Films with (010) faces: calculated work function and density of states near the Fermi level

This screening covered 12 films with (010) faces. Their work function and density of states near the Fermi level were computed with PBEsol in SIESTA and are collected in the table. Before these calculations, all structures were relaxed with a different method, r2SCAN.

| crystal | crystal structure | film | work function (eV) | DOS within 0.2 eV of the Fermi level (states/eV per atom) |
|---|---|---|---|---|
| TaAsP(010) | C2/m | 10.0 Å | 4.5 | 0.27 |
| TaAsO(010) | P2_1/c | 8.4 Å | 4.5 | 0.29 |
| YNiC2(010) | Amm2 | 9.0 Å | 4.0 | 0.43 |
| W2MoSi5Ge(010) | Cm | 9.1 Å | 4.3 | 0.52 |
| TaNbAsP(010) | Imm2 | 10.2 Å | 4.4 | 0.55 |
| Ni3Sn3Bi(010) | Cm | 4.1 Å | 4.2 | 0.70 |
| TaW3Mo(010) | Fmm2 | 9.0 Å | 4.4 | 0.73 |
| CoNiSi2(010) | Pmc2_1 | 5.8 Å | 4.1 | 0.76 |
| Ca3Au(010) | Pnma | 9.7 Å | 1.5 | 0.84 |
| ZrHfCo4Si4(010) | C2/m | 5.5 Å | 4.4 | 1.01 |
| Sc6As2S(010) | C2/m | 7.4 Å | 2.5 | 1.18 |
| PtRu5(010) | Pmmn | 12.9 Å | 5.1 | 1.25 |

PtRu5(010) has the largest work function in the set, at 5.1 eV, while the smallest work function belongs to Ca3Au(010), at 1.5 eV. Knowing the work function of a crystal in this set tells us little about its density of states near the Fermi level.